# Table of lattice parameter a, formation energy and density for crystals of space group Fm-3m that contain iridium

For 7 crystals of space group Fm-3m that contain iridium, the lattice parameter a, formation energy and density were calculated with PBEsol, using GPAW 26.7.0. The results are given in the table below.

| crystal | a (Å) | formation energy (eV/atom) | density (g/cm³) |
|---|---|---|---|
| FeIr7 | 7.61 | -0.0076 | 21.1 |
| Ba2CaIrO6 | 8.32 | -2.2067 | 6.9 |
| SrIrPb2O6 | 8.41 | -1.2340 | 8.8 |
| Ba2IrBiO6 | 8.46 | -1.7761 | 8.5 |
| Ba2SrIrO6 | 8.53 | -2.1172 | 7.0 |
| KNa2IrF6 | 8.78 | -2.0417 | 3.8 |
| Cs2IrCl6 | 10.11 | -1.3166 | 4.3 |

In most cases, the crystals with a larger lattice parameter a are those with a lower density. One exception concerns Ba2IrBiO6 and Ba2CaIrO6. The lattice parameter a is larger for Ba2IrBiO6 (8.46 Å) than for Ba2CaIrO6 (8.32 Å), while the density of Ba2IrBiO6, at 8.5 g/cm³, is higher than that of Ba2CaIrO6, at 6.9 g/cm³.